The table below lists the minimum direct gap and ionisation energy of 9 films that contain tellurium, all calculated with PBE in GPAW 26.7.0.

| crystal | crystal structure | film | minimum direct gap (eV) | ionisation energy (eV) |
|---|---|---|---|---|
| Ge2SnTe3(11-20) | – | 13 Å, Sn at the surface | 0.251 | 4.080 |
| Ge5Te4S(010) | Cm | 8.3 Å | 0.860 | 4.822 |
| BiSbTe2Se(010) | Cm | 8.5 Å | 1.157 | 5.064 |
| SrTe2(001) | Pa-3 | 7.9 Å | 1.621 | 5.148 |
| ZnTe(110) | zinc blende | 10.9 Å | 1.632 | 5.193 |
| Hg3TeSeS(11-20) | P3m1 | 8.9 Å | 0.721 | 5.304 |
| LiInTe2(110) | I-42d | 9.2 Å | 1.676 | 5.603 |
| Mg3TeSeS(11-20) | P3m1 | 6.4 Å | 2.369 | 5.607 |
| Mg4Te3Se(010) | Cm | 4.5 Å | 2.955 | 6.000 |

As a general tendency, where the minimum direct gap is larger, the ionisation energy is higher too. Compare BiSbTe2Se(010) with Hg3TeSeS(11-20). The minimum direct gap of BiSbTe2Se(010) is larger (1.157 eV against 0.721 eV), while its ionisation energy is lower (5.064 eV against 5.304 eV). The minimum direct gap is largest for Mg4Te3Se(010) (2.955 eV) and smallest for Ge2SnTe3(11-20) (0.251 eV).